## The volume per atom and effective electron mass of crystals that contain oxygen

We calculated the volume per atom and effective electron mass of 20 crystals that contain oxygen with r2SCAN in VASP, and the results are listed below. We did not calculate the mean atomic mass. It is simply worked out from the chemical formula.

| crystal | volume per atom (Å³) | mean atomic mass (u) | electron mass (mₑ) |
|---|---|---|---|
| Li2ZrSO6 (R3) | 9.17 | 23 | 0.90 |
| V2O5 (Pbam) | 13.58 | 26 | 1.01 |
| YAl3O6 (C2/m) | 11.35 | 27 | 0.41 |
| SiGeO4 (P-42_1m) | 8.59 | 27 | 0.37 |
| SiGeO4 (Cmmm) | 8.55 | 27 | 0.36 |
| Si3SnO8 (P2) | 8.66 | 28 | 0.38 |
| ScNb2AlO8 (Cm) | 12.77 | 32 | 1.16 |
| GeO2 (Pccn) | 16.06 | 35 | 0.40 |
| AlGaCu2O4 (C2/m) | 10.45 | 36 | 0.55 |
| KLaTi2O6 (I-42m) | 11.90 | 37 | 1.13 |
| Mg3ZnCd2O6 (P1) | 13.25 | 38 | 0.28 |
| Na3TaNb2O9 (Amm2) | 12.40 | 39 | 0.51 |
| NaCaHfNbO6 (F-43m) | 12.90 | 43 | 0.52 |
| MgZn5Cd2O8 (Pm) | 12.88 | 44 | 0.17 |
| TeSeO4 (Ima2) | 15.62 | 45 | 0.51 |
| Ca2NbBiO6 (Amm2) | 21.08 | 48 | 0.81 |
| BaSrO4 (Pmmn) | 15.28 | 48 | 0.59 |
| WTeO6 (P4cc) | 13.07 | 51 | 0.33 |
| GaAgO2 (P3m1) | 11.61 | 52 | 0.25 |
| Ba4Zr2HfTiO12 (I4mm) | 14.24 | 58 | 0.72 |

Knowing the volume per atom of a crystal here tells you little about its effective electron mass. Looking down the effective electron mass column, the largest value belongs to ScNb2AlO8 (1.16 mₑ) and the smallest to MgZn5Cd2O8 (0.17 mₑ).